The following table holds minimum direct gaps of 6 crystals that contain gallium, as computed with HSE06+D3(BJ) in VASP. The structures come from an earlier relaxation with rev-vdW-DF2, a different method from the one used here. Unlike the other columns, the mean atomic mass is read off the formula rather than computed.

```
crystal    structure  mean atomic mass (u)  minimum direct gap (eV)
AlGaO3           R3m                  28.9                     3.62
GaInS2            Cm                  62.2                     2.63
GaInSe2           Cm                  85.6                     1.86
GaBiTeSe2         Cm                 112.8                     1.22
GaTe        P6_3/mmc                  98.7                     1.18
GaTe           P-6m2                  98.7                     1.11
```

For the minimum direct gap, AlGaO3 leads the table with 3.62 eV, and GaTe (P-6m2) comes last with 1.11 eV. The table shows the minimum direct gap mostly running against the mean atomic mass: higher mean atomic mass, smaller minimum direct gap. GaBiTeSe2 and GaTe (P-6m2) do not fit the tendency. With the higher mean atomic mass (112.8 u against 98.7 u), GaBiTeSe2 still has the larger minimum direct gap (1.22 eV against 1.11 eV). Averaged over the 3 crystals that contain tellurium, the minimum direct gap is 1.17 eV, against 2.70 eV for the rest.